The density and lattice parameter c in this table belong to 6 crystals of space group Pnma that contain bromine and result from calculations with PET-OMat-S+D3(BJ) in UPET.

| crystal | density (g/cm³) | c (Å) |
|---|---|---|
| SbBrO | 5.75 | 9.2527 |
| BiSBr | 6.62 | 9.7269 |
| SbSBr | 4.95 | 9.7371 |
| BaBr2 | 4.83 | 9.9624 |
| SbSeBr | 5.50 | 10.2582 |
| BiSeBr | 6.96 | 10.4288 |

This set of crystals shows no clear link between lattice parameter c and density. Of all entries, BiSeBr shows the largest lattice parameter c (10.4288 Å) and SbBrO the smallest (9.2527 Å). BiSBr (9.7269 Å) and SbSBr (9.7371 Å) hardly differ in lattice parameter c. Their density values, 6.62 g/cm³ and 4.95 g/cm³, differ clearly.